The table below gives the density, lattice parameter a and formation energy of 6 crystals of space group P3m1, calculated with PET-OMat-S+D3(BJ) in UPET 0.3.1. The mean atomic mass is not a calculated result but follows directly from the chemical formula.

```
crystal	density (g/cm³)	a (Å)	mean atomic mass (u)	formation energy (eV/atom)
ZnHg2SeS2	6.8	4.0899	102	-0.338
MoSeS	6.2	3.2096	69	-0.843
In2SbAs	5.6	4.4804	107	-0.078
GaIn3Se3S	5.2	3.9346	85	-0.518
ScAl2InN4	4.4	3.3052	34	-1.134
Mg3CdS4	2.8	4.0334	39	-1.298
```

Of the crystals listed, In2SbAs has the largest lattice parameter a, at 4.4804 Å, and MoSeS the smallest lattice parameter a, at 3.2096 Å. Taken as a whole, the table suggests that a higher mean atomic mass usually accompanies a larger lattice parameter a. ScAl2InN4 and MoSeS illustrate an exception: the lattice parameter a of ScAl2InN4 (3.3052 Å) is larger than that of MoSeS (3.2096 Å), but the mean atomic mass of ScAl2InN4 (34 u) is lower than that of MoSeS (69 u).